### Bulk modulus, Debye temperature, Young's modulus and minimum optical phonon frequency of crystals of space group C2/m

The numbers below are calculated, not measured. They give bulk modulus, Debye temperature, Young's modulus and minimum optical phonon frequency for 21 crystals of space group C2/m, from PET-MAD-S 1.6 runs in UPET 0.3.1.

```json
[
  {"crystal": "ZrIn2F6", "bulk modulus (GPa)": 13.22, "elastic Debye temperature (K)": 159, "Young's modulus (GPa)": 18, "min. optical phonon at Γ (cm⁻¹)": 35.8},
  {"crystal": "Ge4Sn3Te7", "bulk modulus (GPa)": 39.57, "elastic Debye temperature (K)": 222, "Young's modulus (GPa)": 66, "min. optical phonon at Γ (cm⁻¹)": -70.5},
  {"crystal": "AlIn2Sb2N", "bulk modulus (GPa)": 41.34, "elastic Debye temperature (K)": 156, "Young's modulus (GPa)": 29, "min. optical phonon at Γ (cm⁻¹)": 15.3},
  {"crystal": "Sn6Te2Se3S", "bulk modulus (GPa)": 44.38, "elastic Debye temperature (K)": 209, "Young's modulus (GPa)": 57, "min. optical phonon at Γ (cm⁻¹)": -90.0},
  {"crystal": "Ge3SnSe4", "bulk modulus (GPa)": 50.63, "elastic Debye temperature (K)": 274, "Young's modulus (GPa)": 80, "min. optical phonon at Γ (cm⁻¹)": -85.8},
  {"crystal": "Ga6SbPS4", "bulk modulus (GPa)": 54.54, "elastic Debye temperature (K)": 218, "Young's modulus (GPa)": 42, "min. optical phonon at Γ (cm⁻¹)": -37.3},
  {"crystal": "Cd6Te3Se2S", "bulk modulus (GPa)": 58.57, "elastic Debye temperature (K)": 225, "Young's modulus (GPa)": 70, "min. optical phonon at Γ (cm⁻¹)": 32.2},
  {"crystal": "Cd8Se5S3", "bulk modulus (GPa)": 70.29, "elastic Debye temperature (K)": 263, "Young's modulus (GPa)": 84, "min. optical phonon at Γ (cm⁻¹)": 40.4},
  {"crystal": "Sr3PbF8", "bulk modulus (GPa)": 74.37, "elastic Debye temperature (K)": 329, "Young's modulus (GPa)": 86, "min. optical phonon at Γ (cm⁻¹)": 63.3},
  {"crystal": "AlGaS3", "bulk modulus (GPa)": 79.15, "elastic Debye temperature (K)": 443, "Young's modulus (GPa)": 109, "min. optical phonon at Γ (cm⁻¹)": -31.7},
  {"crystal": "Cu5AuSn6", "bulk modulus (GPa)": 83.81, "elastic Debye temperature (K)": 222, "Young's modulus (GPa)": 75, "min. optical phonon at Γ (cm⁻¹)": 38.5},
  {"crystal": "Ta2Cl", "bulk modulus (GPa)": 127.88, "elastic Debye temperature (K)": 259, "Young's modulus (GPa)": 135, "min. optical phonon at Γ (cm⁻¹)": -82.5},
  {"crystal": "Hg3Os4Si3", "bulk modulus (GPa)": 135.38, "elastic Debye temperature (K)": 224, "Young's modulus (GPa)": 113, "min. optical phonon at Γ (cm⁻¹)": 30.4},
  {"crystal": "Y2ScInN4", "bulk modulus (GPa)": 168.13, "elastic Debye temperature (K)": 575, "Young's modulus (GPa)": 260, "min. optical phonon at Γ (cm⁻¹)": 114.0},
  {"crystal": "Sc2AlIn3N6", "bulk modulus (GPa)": 207.19, "elastic Debye temperature (K)": 629, "Young's modulus (GPa)": 304, "min. optical phonon at Γ (cm⁻¹)": 137.0},
  {"crystal": "Zr3HfN4", "bulk modulus (GPa)": 210.32, "elastic Debye temperature (K)": 557, "Young's modulus (GPa)": 325, "min. optical phonon at Γ (cm⁻¹)": 121.6},
  {"crystal": "Zr5SiN6", "bulk modulus (GPa)": 214.67, "elastic Debye temperature (K)": 645, "Young's modulus (GPa)": 330, "min. optical phonon at Γ (cm⁻¹)": -241.1},
  {"crystal": "Zr4Hf3N7", "bulk modulus (GPa)": 215.05, "elastic Debye temperature (K)": 528, "Young's modulus (GPa)": 330, "min. optical phonon at Γ (cm⁻¹)": 95.1},
  {"crystal": "WCS", "bulk modulus (GPa)": 224.80, "elastic Debye temperature (K)": 486, "Young's modulus (GPa)": 304, "min. optical phonon at Γ (cm⁻¹)": 80.1},
  {"crystal": "HfTiN2", "bulk modulus (GPa)": 229.94, "elastic Debye temperature (K)": 567, "Young's modulus (GPa)": 352, "min. optical phonon at Γ (cm⁻¹)": 123.6},
  {"crystal": "HfMo2N3", "bulk modulus (GPa)": 275.05, "elastic Debye temperature (K)": 594, "Young's modulus (GPa)": 418, "min. optical phonon at Γ (cm⁻¹)": 50.4}
]
```

AlIn2Sb2N has the lowest Debye temperature here, 156 K. At the other end is Zr5SiN6, with 645 K. There is a rough trend. A higher Young's modulus mostly comes with a higher Debye temperature.

It doesn't hold for every pair. Hg3Os4Si3 has a Young's modulus of 113 GPa and Ge3SnSe4 one of 80 GPa. Still, the Debye temperature of Hg3Os4Si3 (224 K) is lower than that of Ge3SnSe4 (274 K). Ta2Cl and Sr3PbF8 are another exception. Ta2Cl has the higher Young's modulus, 135 GPa against 86 GPa. Still, its Debye temperature is lower, 259 K against 329 K.

A minus sign in the phonon table marks an imaginary frequency. Where you see one, the structure is not stable as given. The calculations say nothing about whether each crystal can be made. Some of them exist only on paper.